The table lists the distance to the site's neighbours, density of states near the Fermi level and change in volume per atom of 10 point defects in crystals that contain molybdenum, calculated with HISS in the unnamed code.

| crystal | crystal structure | defect | mean distance to neighbours (Å) | DOS within 0.4 eV of the Fermi level (states/eV per atom) | change in volume (%) |
|---|---|---|---|---|---|
| Mo3Ge | Pm-3n | 4.17% W | 2.84 | 0.37 | 0.1 |
| MoP | WC type | La-doped, cell of 36 atoms | 2.65 | 0.30 | 4.2 |
| MoP2 | Cmc2_1 | Br-doped, cell of 36 atoms | 2.35 | 0.11 | 1.5 |
| Ir3Mo | P6_3/mmc | Pt-doped, cell of 24 atoms | 2.72 | 0.46 | 0.3 |
| TaMoN | P4/nmm | V-doped, cell of 24 atoms | 2.19 | 0.22 | -1.2 |
| Mo3Sn | Pm-3n | Bi-doped, cell of 32 atoms | 2.85 | 0.43 | 0.5 |
| Mo | bcc | Ag-doped, cell of 32 atoms | 2.78 | 0.41 | 0.2 |
| Al5Mo | P6_322 | V-doped, cell of 36 atoms | 2.75 | 0.14 | -0.3 |
| Mo2C | P-31m | N-doped, cell of 27 atoms | 2.08 | 0.49 | -0.2 |
| MoSi2 | I4/mmm | V-doped, cell of 27 atoms | 2.55 | 0.15 | -0.7 |

Of the crystals listed, N-doped Mo2C has the highest density of states near the Fermi level (0.49 states/eV per atom) and Br-doped MoP2 the lowest (0.11 states/eV per atom). For these crystals, the distance to the site's neighbours and the density of states near the Fermi level appear unrelated. A similar distance to the site's neighbours does not imply a similar density of states near the Fermi level: Pt-doped Ir3Mo and V-doped Al5Mo have 2.72 Å and 2.75 Å in the first, but 0.46 states/eV per atom and 0.14 states/eV per atom in the second.